Volume per atom, formation energy and density of crystals that contain aluminium

The volume per atom, formation energy and density listed here for 20 crystals that contain aluminium are calculated values (rVV10, VASP 6.6.1). The mean atomic mass is not a calculated result but follows from the formula.

\begin{tabular}{lrrrrr}
\hline
crystal & structure & volume per atom (Å³) & formation energy (eV/atom) & density (g/cm³) & mean atomic mass (u) \\
\hline
Al2InP3 & P3m1 & 20.2 & 0.1203 & 3.59 & 44 \\
Al2PN & P3m1 & 15.4 & -0.7623 & 2.66 & 25 \\
AlB5Sb6 & P-62m & 25.7 & 0.8414 & 4.38 & 68 \\
TiAlI6 & R3 & 36.0 & -1.0469 & 4.82 & 105 \\
Al4BiSb3 & I4mm & 28.7 & 0.0272 & 4.93 & 85 \\
ScAl3N4 & P-43m & 11.7 & -1.4889 & 3.22 & 23 \\
AlGa2B2N5 & Imm2 & 9.1 & -0.7433 & 4.69 & 26 \\
AlB3N4 & P-6m2 & 10.6 & -0.6750 & 2.26 & 14 \\
AlBN2 & C2/m & 11.4 & -0.9192 & 2.39 & 16 \\
Ti4AlGaC2 & P-6m2 & 14.0 & -0.7202 & 4.62 & 39 \\
Ti4AlSiC2 & P-6m2 & 13.6 & -0.7235 & 4.13 & 34 \\
YAl3N4 & P-43m & 12.5 & -1.3403 & 3.74 & 28 \\
AlBAs2 & P-3m1 & 18.9 & 0.1839 & 4.12 & 47 \\
AlB2PN2 & Cm & 13.7 & -0.5947 & 2.18 & 18 \\
Ta2Al3Cu & R-3m & 15.3 & -0.3663 & 9.19 & 84 \\
Al2IN & P-6m2 & 21.6 & -0.3738 & 3.74 & 49 \\
AlAuO2 & P4/mmm & 13.2 & -1.2893 & 8.05 & 64 \\
AlInTe2Se & R3m & 28.6 & -0.3257 & 5.52 & 95 \\
AlB5P6 & P-62m & 18.0 & 0.0340 & 2.06 & 22 \\
AlB2SbN2 & Cm & 16.2 & -0.1640 & 3.38 & 33 \\
\hline
\end{tabular}

On the whole, the mean atomic mass is higher for crystals whose density is higher. Not every pair fits. Although the density of AlGa2B2N5 is higher than that of Al2IN (4.69 g/cm³, 3.74 g/cm³), its mean atomic mass, 26 u, is lower than the 49 u of Al2IN. Al2IN has the heavier atoms but is still the less dense of the two, because its atoms take up more room: 21.6 Å³ per atom against 9.1 Å³ for AlGa2B2N5. Ta2Al3Cu is another exception: its density is higher than that of TiAlI6 (9.19 g/cm³ against 4.82 g/cm³), yet its mean atomic mass, 84 u, is lower than the 105 u of TiAlI6. Although its atoms are heavier, TiAlI6 is less dense than Ta2Al3Cu. The reason is the volume per atom, 36.0 Å³ for TiAlI6 against 15.3 Å³ for Ta2Al3Cu, since density is mean atomic mass over volume per atom. The density is highest for Ta2Al3Cu (9.19 g/cm³) and lowest for AlB5P6 (2.06 g/cm³). Mean density: 2.62 g/cm³ for the 4 crystals that contain phosphorus, 4.57 g/cm³ for the remaining ones.